## Results: band gap and mean nearest-neighbour distance for crystals that contain oxygen

For 10 crystals that contain oxygen I calculated the band gap and mean nearest-neighbour distance with RPBE, using SIESTA 5.4.2. The results are in the table.

| crystal | structure | band gap (eV) | mean nearest-neighbour distance (Å) |
|---|---|---|---|
| SiCO4 | Cc | 6.64 | 1.4353 |
| AlGaO3 | R-3c | 2.67 | 1.8846 |
| CdSeO4 | Cmcm | 1.39 | 1.8306 |
| WMo3O8 | Cmmm | 0.00 | 2.0029 |
| SnSiO4 | C222_1 | 2.67 | 1.7160 |
| SrCu2O3 | Cmmm | 0.00 | 2.0666 |
| ZnCdO2 | P4/mmm | 0.00 | 2.3047 |
| KNaNb2O6 | R3 | 2.45 | 2.0556 |
| SnO2 | P4_2/nmc | 0.37 | 2.0922 |
| W2MoO9 | Cmmm | 0.16 | 1.9218 |

Sorting by mean nearest-neighbour distance roughly reverses the order by band gap, since larger mean nearest-neighbour distances tend to come with smaller band gaps. One pair that does not fit is SnO2 (mean nearest-neighbour distance 2.0922 Å, band gap 0.37 eV) and WMo3O8 (mean nearest-neighbour distance 2.0029 Å, band gap 0.00 eV). The mean nearest-neighbour distance of SnO2 is larger, and still its band gap is larger. The band gaps are RPBE values, and these are usually smaller than measured ones.